Computed maximum atomic spin moment and density of states near the Fermi level for crystals that contain vanadium

For 6 crystals that contain vanadium, we calculated the maximum atomic spin moment and density of states near the Fermi level. The calculations used OFR2 and were carried out in VASP. The mean atomic mass comes from the formula alone, not from the calculations.

```
crystal,structure,max. spin moment of an atom (μB),DOS within 0.2 eV of the Fermi level (states/eV per atom),mean atomic mass (u)
V3Cu,Pm-3n,0.32,1.4,54
MgVN2,P6_3/mmc,0.79,0.2,26
Ti3VN4,Pm-3m,1.20,0.6,31
VRh,CsCl type,1.41,1.3,77
VPt,CsCl type,1.84,1.6,123
VAu3,Cu3Au type,2.55,0.8,160
```

Look down the table, and a pattern appears. A higher mean atomic mass generally goes with a larger maximum atomic spin moment. V3Cu and MgVN2 break the pattern. The mean atomic mass of V3Cu, 54 u, is higher than the 26 u of MgVN2. Even so, its maximum atomic spin moment is smaller: 0.32 μB against 0.79 μB.